## Calculated surface energy and work function for films with (110) faces

The table lists the surface energy and work function of 11 films with (110) faces, calculated with PBEsol in GPAW 26.7.0.

```
crystal        crystal structure    film  surface energy (J/m²)  work function (eV)
MgTi(110)              CsCl type   7.1 Å                    1.5                4.21
LaCeMg2(110)             Heusler   5.4 Å                    0.8                3.46
Al(110)                   I4/mmm  22.0 Å                    1.1                4.34
Al5Ni4Pt(110)             P4/mmm   4.1 Å                    1.8                4.89
GaSnTe2(110)              P4/mmm   6.1 Å                    0.2                4.35
CaBe2Ge2(110)             P4/nmm   4.0 Å                    1.0                3.88
NiRuGe2(110)              P4/mmm   6.4 Å                    1.0                4.66
ZrTiSi4(110)                C2/m   3.5 Å                    2.1                3.21
BaCa(110)              CsCl type   9.8 Å                    0.4                2.55
NbAs2(110)                  C2/m  12.4 Å                    1.5                4.96
HfAl(110)                   Cmcm   9.3 Å                    2.3                3.23
```

The surface energy does not follow the work function in any clear way here. Similar work functions do not guarantee similar surface energies: Al(110) has 4.34 eV and 1.1 J/m², GaSnTe2(110) has 4.35 eV and 0.2 J/m². NbAs2(110) has the largest work function in the table, 4.96 eV, and BaCa(110) has the smallest work function, 2.55 eV.